# Point defects in crystals that contain sulfur: defect formation energy and gap between filled and empty levels

For 9 point defects in crystals that contain sulfur we tabulate the defect formation energy and gap between filled and empty levels. These are computed results, obtained with PBEsol using VASP 6.6.1.

```
crystal,crystal structure,defect,defect formation energy (eV),gap between filled and empty levels (eV)
PbSnS2,Amm2,"Pb-on-S antisite (5-fold site), cell of 24 atoms",2.61,0.000
Pb2TeS,R-3m,"Te-on-Pb antisite, cell of 28 atoms",1.87,0.030
Hf2TiS6,–,"Hf-on-Ti antisite, sheet, cell of 36 atoms",-0.88,0.640
SiSn3S8,–,"Si-on-Sn antisite (site 1 of 2), sheet, cell of 24 atoms",-0.42,1.161
ZnCd3SeS3,Ima2,"O interstitial, cell of 33 atoms",-0.15,0.832
Zn3HgSeS3,P3m1,"Se interstitial, cell of 33 atoms",1.86,0.967
GaCuSeS,I2_12_12_1,"Ga-on-S antisite, cell of 32 atoms",2.58,0.000
Pb2SeS,Pmmm,"Se vacancy, +0.75% biaxial strain in the (100) plane, cell of 31 atoms",2.07,0.000
GeS,R3m,"Ge vacancy, cell of 31 atoms",0.52,0.000
```

The gap between filled and empty levels and the defect formation energy tend to move in opposite directions: a larger gap between filled and empty levels mostly goes with a lower defect formation energy. Compare the Te-on-Pb antisite in Pb2TeS with the Ge vacancy in GeS. The gap between filled and empty levels is 0.030 eV for the Te-on-Pb antisite in Pb2TeS and 0.000 eV for the Ge vacancy in GeS, so the Te-on-Pb antisite in Pb2TeS has the larger gap between filled and empty levels, but its defect formation energy is higher: 1.87 eV against 0.52 eV. Another counter-example is given by the Se interstitial in Zn3HgSeS3 and the Hf-on-Ti antisite in Hf2TiS6. Although the Se interstitial in Zn3HgSeS3 has a larger gap between filled and empty levels (0.967 eV, against 0.640 eV for the Hf-on-Ti antisite in Hf2TiS6), its defect formation energy of 1.86 eV is higher than the -0.88 eV found for the Hf-on-Ti antisite in Hf2TiS6. The mean defect formation energy is 2.18 eV among the 3 crystals that contain lead and 0.59 eV among those that do not.

All defects considered here are neutral. Their energies are given for atoms exchanged with the pure elements.